## Density of states near the Fermi level and work function of films with (11-20) faces

This entry gives density of states near the Fermi level and work function for 6 films with (11-20) faces. The values come from PBEsol calculations in VASP 6.6.1. The calculations use structures relaxed beforehand with PBE.

| crystal | crystal structure | film | DOS within 0.2 eV of the Fermi level (states/eV per atom) | work function (eV) |
|---|---|---|---|---|
| TaVC2(11-20) | R-3m | 4.6 Å | 0.64 | 4.3 |
| GePb2C(11-20) | R3m | 6.2 Å | 0.37 | 3.5 |
| Ti(11-20) | P6/mmm | 11.4 Å | 1.51 | 4.4 |
| NiPd(11-20) | R-3m | 4.0 Å | 1.90 | 4.8 |
| Ti4PdSi(11-20) | P-6m2 | 4.5 Å | 1.91 | 4.0 |
| LiPt(11-20) | – | 8 Å, Li at the surface | 0.54 | 3.9 |

The highest density of states near the Fermi level is that of Ti4PdSi(11-20), at 1.91 states/eV per atom. The lowest density of states near the Fermi level is that of GePb2C(11-20), at 0.37 states/eV per atom. The work function follows the density of states near the Fermi level in most cases. A higher density of states near the Fermi level tends to mean a larger work function. Ti4PdSi(11-20) goes against this: its density of states near the Fermi level is higher than that of Ti(11-20) (1.91 states/eV per atom against 1.51 states/eV per atom), yet its work function is smaller (4.0 eV against 4.4 eV).